For 8 crystals of two elements, cohesive energies were computed using PBEsol in VASP, and the results are collected below. Structures used here were first relaxed at the r2SCAN level. No calculation lies behind the mean atomic mass. It is fixed by the composition in the formula.

| crystal | cohesive energy (eV/atom) | mean atomic mass (u) |
|---|---|---|
| SrO (NiAs type) | 5.320 | 52 |
| CaF2 (rutile) | 5.506 | 26 |
| CN (Pnnm) | 6.633 | 13 |
| SiS2 (rutile) | 4.293 | 31 |
| K2O (antifluorite) | 2.818 | 31 |
| SeO3 (R-3c) | 3.555 | 32 |
| AlN (R3m) | 6.089 | 20 |
| AlN (NiAs type) | 5.835 | 20 |

The cohesive energy mostly runs against the mean atomic mass here, with some exceptions. Compare SrO with K2O. The mean atomic mass of SrO is 52 u, that of K2O 31 u, and yet the cohesive energy of SrO (5.320 eV/atom) is higher than that of K2O (2.818 eV/atom). The 3 crystals that contain nitrogen have a mean cohesive energy of 6.186 eV/atom. The others average 4.298 eV/atom. Between K2O (2.818 eV/atom) and CN (6.633 eV/atom) lies the whole spread of cohesive energy in this table.